Below are 9 crystals of space group P3m1. We calculated their density of states near the Fermi level and density with LDA, using VASP.

```
crystal    DOS within 0.2 eV of the Fermi level (states/eV per atom)  density (g/cm³)
MnFePt                                                           1.3           14.375
Al2RhIr                                                          0.7           10.260
TaNbGe                                                           0.5           11.004
MgVN2                                                            0.4            4.289
GaCu                                                             0.3            8.263
Al3CoAu                                                          0.2            7.600
Ga2CO                                                            0.1            5.802
Ga2InAsN2                                                        0.1            6.255
GaBSb2                                                           0.1            6.014
```

Of the crystals listed, 4 contain gallium. Their density of states near the Fermi level averages 0.1 states/eV per atom, against 0.6 states/eV per atom for the others. As a rule, a higher density of states near the Fermi level comes with a higher density. There may be exceptions. Take MgVN2 and Ga2InAsN2. The density of states near the Fermi level of MgVN2 is higher (0.4 states/eV per atom vs. 0.1 states/eV per atom), but its density is lower (4.289 g/cm³ vs. 6.255 g/cm³). This goes against the trend. Expect LDA volumes to be slightly too small and LDA densities slightly too high.